We calculated the lattice parameter a, band gap and density of 9 crystals with the rock-salt structure with rev-vdW-DF2, using Quantum ESPRESSO 7.5. The results are listed below. Unlike the other columns, the mean atomic mass is fixed by the formula alone.

| crystal | mean atomic mass (u) | a (Å) | band gap (eV) | density (g/cm³) |
|---|---|---|---|---|
| NbN | 53.46 | 4.411 | 0.000 | 8.275 |
| HS | 16.53 | 4.257 | 0.000 | 2.847 |
| HgF | 109.79 | 5.230 | 0.000 | 10.198 |
| VN | 32.47 | 4.101 | 0.000 | 6.255 |
| GeTe | 100.11 | 5.985 | 0.309 | 6.205 |
| PbSe | 143.09 | 6.168 | 0.355 | 8.099 |
| PbTe | 167.40 | 6.524 | 0.797 | 8.010 |
| NaI | 74.95 | 6.452 | 3.615 | 3.707 |
| NaCl | 29.22 | 5.634 | 5.014 | 2.171 |

Compared pair by pair, the crystal whose band gap is larger usually has the larger lattice parameter a too. NaCl and PbSe go against this tendency. NaCl has the larger band gap (5.014 eV against 0.355 eV), yet its lattice parameter a is smaller: 5.634 Å against 6.168 Å.